Here are the elastic constant C44, bulk modulus, elastic constant C33 and volume per atom I calculated for 7 crystals of four elements, using PET-OMat-S as implemented in UPET 0.3.1.

```
crystal	C44 (GPa)	bulk modulus (GPa)	C33 (GPa)	volume per atom (Å³)
AlGa2BN4 (P-42m)	179.89	209.41	316.3	9.827
HfTiVN3 (I4mm)	92.99	248.46	473.2	10.235
Zn2CdHgS4 (P-42m)	33.23	59.19	81.2	23.182
Al4InSb2As3 (R3m)	27.25	54.36	109.6	27.350
MgBe3SeS3 (R3m)	26.50	73.04	176.1	17.130
Ti2MnSnO6 (R3)	17.85	116.31	157.6	11.938
Cs4CuRhC4 (P-3m1)	3.86	29.91	198.6	29.286
```

The bulk modulus and the volume per atom broadly run against each other here, so that a higher bulk modulus usually comes with a smaller volume per atom. HfTiVN3 and AlGa2BN4 go against the trend. With a bulk modulus of 248.46 GPa, HfTiVN3 lies above AlGa2BN4 at 209.41 GPa, while its volume per atom is larger, at 10.235 Å³ against 9.827 Å³. No crystal in the table has a bulk modulus above that of HfTiVN3, which is 248.46 GPa, or below that of Cs4CuRhC4, which is 29.91 GPa. These calculations do not settle whether each of these crystals can be made, and some of them exist only on paper.